Computed density, effective hole mass, effective electron mass and volume per atom across crystals that contain indium

Runs with r2SCAN+D4 in the unnamed plane-wave code give the density, effective hole mass, effective electron mass and volume per atom of 10 crystals that contain indium shown below.

| crystal | structure | density (g/cm³) | hole mass (mₑ) | electron mass (mₑ) | volume per atom (Å³) |
|---|---|---|---|---|---|
| In2SeS | R3m | 5.01 | 0.29 | 0.15 | 28.210 |
| In4Se3S | P3m1 | 5.21 | 0.27 | 0.14 | 29.005 |
| Be2InCuS4 | I-42m | 3.87 | 0.60 | 0.30 | 17.423 |
| AlIn2AsP2 | P3m1 | 4.44 | 0.20 | 0.10 | 24.521 |
| In2TeSe | R3m | 5.50 | 0.21 | 0.11 | 32.945 |
| InS | C2/m | 5.10 | 0.42 | 0.35 | 23.916 |
| Al2In4SbAs3P2 | P1 | 4.86 | 0.19 | 0.11 | 26.218 |
| AlGa4InP6 | R3 | 4.01 | 0.31 | 0.17 | 20.920 |
| In6Te2SeS3 | Cm | 5.10 | 0.30 | 0.15 | 30.386 |
| Ga3InSe2S2 | P3m1 | 4.65 | 0.40 | 0.17 | 24.383 |

A higher density mostly goes with a larger volume per atom. Not every pair follows the rule. The density of InS is higher than that of Al2In4SbAs3P2, 5.10 g/cm³ against 4.86 g/cm³, yet its volume per atom, 23.916 Å³, is smaller than that of Al2In4SbAs3P2, 26.218 Å³. The mean atomic mass in u, divided by the volume per atom in Å³, gives the density once multiplied by 1.6605. The result is in g/cm³.